For 9 crystals of four elements, the density and bulk modulus given below were calculated with MACE-MPA-0 using MACE.

| crystal | structure | density (g/cm³) | bulk modulus (GPa) |
|---|---|---|---|
| Ti2Cr6CN3 | C2 | 6.252 | 164.3 |
| ZnFeCo2Ni4 | Pmm2 | 8.655 | 181.1 |
| Zn2CdCuO4 | P3m1 | 5.796 | 112.6 |
| B8Sb4AsP3 | I-4m2 | 5.061 | 131.8 |
| ZnCoPt2O4 | P2/m | 10.714 | 142.3 |
| CoNi2IrGe4 | Pm | 9.622 | 139.4 |
| AlGaB2O6 | R32 | 4.139 | 198.2 |
| Ti2SnPbO6 | P4/mmm | 6.919 | 181.4 |
| AlGa5Sb3N3 | Pm | 4.764 | 23.1 |

ZnCoPt2O4 has the highest density in the table, 10.714 g/cm³, and AlGaB2O6 the lowest, 4.139 g/cm³. Sorting the crystals by bulk modulus gives no clear pattern in their density. Of the crystals listed, 3 contain cobalt. Their mean density is 9.664 g/cm³, compared with 5.489 g/cm³ for the others.